# Elastic constant C11, elastic constant C12 and volume per atom for crystals of space group P4/mmm

Covered here: 11 crystals of space group P4/mmm, each with its elastic constant C11, elastic constant C12 and volume per atom as calculated by EAM in LAMMPS 22 Jul 2025.

```
crystal     C11 (GPa)  C12 (GPa)  volume per atom (Å³)
Ta4WMo5        346.46        177                16.535
TiTaW2Mo4      401.79        172                16.232
Ta5Mo3         289.50        169                17.039
TiTaCo6        236.79        167                12.485
Ta2Al5Cu       151.60        167                16.092
FePt           318.26        141                12.845
FeCoNiPt       250.93        140                11.863
FeCo2Cu        171.40        132                11.446
Al5Ni          133.96         57                15.777
Fe4CoNi2Cu     242.03         42                11.507
Fe5Co2Ni3      254.04         39                11.359
```

Across the table, elastic constant C12 mostly increases along with volume per atom, so a larger volume per atom tends to mean a higher elastic constant C12. For Al5Ni (volume per atom 15.777 Å³, elastic constant C12 57 GPa) and TiTaCo6 (volume per atom 12.485 Å³, elastic constant C12 167 GPa), the tendency fails: the larger volume per atom belongs to Al5Ni, yet its elastic constant C12 is lower.